Formation energies for a set of crystals that contain zinc

Calculations with PBE in Quantum ESPRESSO supply the formation energies of 9 crystals that contain zinc, and these values make up the table below. It should be kept in mind that the mean atomic mass follows from the formula alone and is not a computed result.

```
crystal            formation energy (eV/atom)  mean atomic mass (u)
Zn6CdTe5Se2 (R3m)                       -0.49                 92.90
MgZnCdHgSe4 (Pm)                        -0.68                 89.82
Zn3Cu7Au2 (P321)                        -0.05                 86.24
CdZnS2 (P3m1)                           -0.71                 60.48
HfZnCdGeO6 (R3)                         -1.96                 52.49
Sr2ZnPdSi6 (Cm)                         -0.36                 51.55
Mg2ZnCdO4 (P3m1)                        -1.88                 36.30
ZnSiN2 (Pna2_1)                         -0.79                 30.37
Zn2Al3GaO8 (R-3m)                       -2.38                 29.24
```

The highest formation energy in the table belongs to Zn3Cu7Au2 (-0.05 eV/atom), the lowest to Zn2Al3GaO8 (-2.38 eV/atom). In most cases, the crystals whose formation energy is higher are also those whose mean atomic mass is higher.

The tendency does not hold in every case. Compare Zn3Cu7Au2 and Zn6CdTe5Se2: the former has the higher formation energy (-0.05 eV/atom against -0.49 eV/atom), but its mean atomic mass is lower (86.24 u against 92.90 u). Grouping the table, we obtain a mean formation energy of -2.07 eV/atom for the 3 crystals that contain oxygen and of -0.51 eV/atom for all others.